For 16 crystals with the rutile structure, the lattice parameter c, maximum zone-centre phonon frequency without LO shift and volume per atom given below were calculated with PET-MAD-S 1.6 using UPET 0.3.1. The mean atomic mass is not a result of the calculations. It follows from the formula.

```
crystal  c (Å)  mean atomic mass (u)  max. phonon at Γ, no LO shift (cm⁻¹)  volume per atom (Å³)
Rb2O      4.41                  62.3                                258.94                  30.0
IrSe2     3.90                 116.7                                310.03                  20.5
IrS2      3.69                  85.4                                488.66                  17.6
Na2O      3.64                  20.7                                360.20                  16.3
Ag2B      3.55                  75.5                                490.76                  15.4
PbO2      3.40                  79.7                                637.44                  14.2
Hg2B      3.30                 137.3                                502.50                  18.8
ZrO2      3.26                  41.1                                775.15                  12.9
HfO2      3.23                  70.2                                799.04                  12.5
Mg2B      3.18                  19.8                                522.27                  17.9
IrO2      3.17                  74.7                                760.76                  10.6
RuO2      3.11                  44.4                                697.94                  10.4
Li2O      3.06                  10.0                                734.60                   9.3
TiO2      2.95                  26.6                                783.14                  10.4
GeO2      2.87                  34.9                                841.73                   9.3
SiO2      2.67                  20.0                                931.75                   7.8
```

Of all entries, SiO2 has the highest maximum zone-centre phonon frequency without LO shift (931.75 cm⁻¹) and Rb2O has the lowest (258.94 cm⁻¹). Crystals with a higher maximum zone-centre phonon frequency without LO shift mostly have a smaller lattice parameter c. For HfO2 and Li2O, the maximum zone-centre phonon frequency without LO shift is 799.04 cm⁻¹ and 734.60 cm⁻¹, and the lattice parameter c is 3.23 Å and 3.06 Å. Here the crystal with the higher maximum zone-centre phonon frequency without LO shift has the larger lattice parameter c, against the tendency. A mean maximum zone-centre phonon frequency without LO shift of 689.15 cm⁻¹ holds for the 11 crystals that contain oxygen, against 462.84 cm⁻¹ for the rest. Along TiO2 783.14 cm⁻¹, ZrO2 775.15 cm⁻¹, HfO2 799.04 cm⁻¹, where one element is replaced by the next in its group, the maximum zone-centre phonon frequency without LO shift follows no steady direction.